For 17 crystals that contain zirconium, the transverse speed of sound, bulk modulus, shear modulus and density were computed at the PET-OMAD-S level with UPET. The results are collected in the table.

```
crystal     structure  transverse speed of sound (km/s)  bulk modulus (GPa)  shear modulus (GPa)  density (g/cm³)
ZrHf2CN2         Imm2                             3.712                 242               157.64           11.447
ZrHf2MoN4       P-6m2                             3.422                 256               128.28           10.953
ZrHfCN         P4/mmm                             3.968                 237               160.95           10.222
ZrTa3Si4           Pm                             3.028                 174                91.45            9.976
Zr3Pd5         P4/mmm                             2.031                 149                40.31            9.769
Zr2TaNbN4      P2_1/m                             3.936                 266               149.41            9.643
Zr2HfN3          C2/m                             3.821                 250               139.87            9.578
ZrTa3Si4         Pmm2                             2.649                 164                67.13            9.571
ZrIrSi3          I4mm                             2.333                 159                42.06            7.726
Zr3MoC4          C2/m                             4.579                 237               152.35            7.267
ZrMoSi2Ge2       Amm2                             3.536                 147                87.25            6.977
Zr2TiN3          Immm                             4.386                 242               131.61            6.842
Zr4PN3          Pm-3m                             3.936                 204               104.48            6.744
ZrHf2Si3N8         P1                             3.283                 150                71.08            6.593
ZrCdO3            R-3                             2.643                 145                44.45            6.366
Zr2Ti2C3N        R-3m                             5.236                 231               167.73            6.119
MgZrH6           R-3m                             3.966                  95                58.77            3.736
```

The shear modulus ranges from 40.31 GPa for Zr3Pd5 to 167.73 GPa for Zr2Ti2C3N. The shear modulus is mostly higher where the transverse speed of sound is higher.

An exception is formed by MgZrH6 and ZrHf2MoN4: the transverse speed of sound of MgZrH6 (3.966 km/s) is higher than that of ZrHf2MoN4 (3.422 km/s), yet its shear modulus (58.77 GPa) is lower than that of ZrHf2MoN4 (128.28 GPa). Also inconsistent with the tendency are the values for Zr2TiN3 and ZrHf2CN2. The shear modulus of Zr2TiN3 is lower (131.61 GPa against 157.64 GPa), even though Zr2TiN3 has the higher transverse speed of sound (4.386 km/s against 3.712 km/s). A close match in the transverse speed of sound is found between Zr2TaNbN4 and MgZrH6 (3.936 km/s and 3.966 km/s). Their shear moduli, 149.41 GPa and 58.77 GPa, are clearly apart.